Listed below are 9 crystals that contain silver with their elastic constant C12, Poisson's ratio and volume per atom. The values were calculated in UPET at the PET-OMat-S level.

```
crystal             structure  C12 (GPa)  Poisson's ratio  volume per atom (Å³)
Co3NiCu8Ag4              P3m1      117.5             0.34                 13.21
SmAgO3       cubic perovskite       82.7             0.38                 13.32
NiAg                     R-3m       99.5             0.33                 14.21
CoCuAg2                 P-6m2      108.2             0.36                 14.72
Al2NiAg                   R3m       85.8             0.33                 15.00
GaCuAg                   P3m1       81.6             0.39                 15.56
AlCuAg           half-Heusler       82.0             0.47                 17.27
La2Ag17                  R-3m       63.6             0.38                 20.36
In8Ni2AgAu               P422       52.3             0.40                 20.83
```

For SmAgO3 the elastic constant C12 was 82.7 GPa and the Poisson's ratio 0.38. For AlCuAg the elastic constant C12 was almost the same, 82.0 GPa, while the Poisson's ratio was clearly different, 0.47. Where the elastic constant C12 was higher, the Poisson's ratio was usually lower. CoCuAg2 and Al2NiAg went against this. With an elastic constant C12 of 108.2 GPa, CoCuAg2 exceeded Al2NiAg, at 85.8 GPa, yet the Poisson's ratio of CoCuAg2 was 0.36 and thus higher than the 0.33 of Al2NiAg. The 4 crystals that contain nickel had a mean Poisson's ratio of 0.35, the others one of 0.40.